**Films with (010) faces: minimum direct gap, electron affinity and ionisation energy**

For 7 films with (010) faces, I calculated the minimum direct gap, electron affinity and ionisation energy with PBE0@PBE in GPAW. The results are in the table below. All structures had first been relaxed with PBEsol, and the calculations were made on those.

```
crystal        crystal structure    film  minimum direct gap (eV)  electron affinity (eV)  ionisation energy (eV)
Nb2O5(010)                  Pmmn  12.9 Å                    4.925                   3.550                   7.364
ZrO2(010)                   Pnma   6.8 Å                    6.105                   1.226                   7.307
HfSnS4(010)                   Pc   6.3 Å                    2.333                   4.829                   7.128
LaSbO4(010)                 Pbcn  12.9 Å                    5.172                   1.722                   6.894
AlGaB2N4(010)                 Cm   7.1 Å                    4.116                   2.424                   6.540
Ga3InP4(010)                  Cm   9.8 Å                    2.766                   3.748                   6.048
CsGaSe3(010)              P2_1/c   6.4 Å                    3.854                   1.583                   5.351
```

Of the crystals in the table, ZrO2(010) has the largest minimum direct gap, at 6.105 eV, and HfSnS4(010) has the smallest minimum direct gap, at 2.333 eV. The electron affinity and the minimum direct gap tend to move in opposite directions: crystals with a larger electron affinity mostly show a smaller minimum direct gap. This does not hold for Nb2O5(010) and CsGaSe3(010). The electron affinity of Nb2O5(010) is larger, at 3.550 eV against 1.583 eV, but its minimum direct gap is larger, at 4.925 eV against 3.854 eV. The mean minimum direct gap is 5.401 eV for the 3 crystals that contain oxygen, against 3.267 eV for the rest.